Crystals of space group R-3: computed volume per atom and effective electron mass

The following volume per atom and effective electron mass of 16 crystals of space group R-3 were calculated with VASP at the PBEsol level. The mean atomic mass is not a calculated result but follows from the formula.

```
crystal	mean atomic mass (u)	volume per atom (Å³)	electron mass (mₑ)
La2MgGeO6	47.07	11.6	2.24
Y2AlGaO6	37.05	10.5	1.84
AgNbO3	49.75	13.1	1.82
NaLa2FeO6	45.26	12.1	1.36
WSnH2O6	40.06	8.9	0.90
LaNbSn2O6	56.52	14.9	0.87
MgHfSe3	87.94	23.4	0.78
Li8GeO6	14.94	8.0	0.65
Ba2LaSbO6	63.13	16.0	0.64
Li6InAuS4	40.14	18.0	0.55
La2GaInO6	55.84	12.8	0.52
Li2SbAsO6	30.66	10.6	0.46
ScAlGa2O6	30.74	10.3	0.39
ScAlIn2O6	39.76	11.2	0.33
AlGaO3	28.94	9.1	0.32
In6TeO12	53.08	12.4	0.17
```

Crystals with a larger volume per atom mostly have a higher mean atomic mass as well, though not without exception. The tendency does not hold for Li6InAuS4 and La2GaInO6. With a larger volume per atom (18.0 Å³ against 12.8 Å³), Li6InAuS4 still has a lower mean atomic mass (40.14 u against 55.84 u). MgHfSe3 has the largest volume per atom in the table (23.4 Å³), and Li8GeO6 has the smallest volume per atom (8.0 Å³).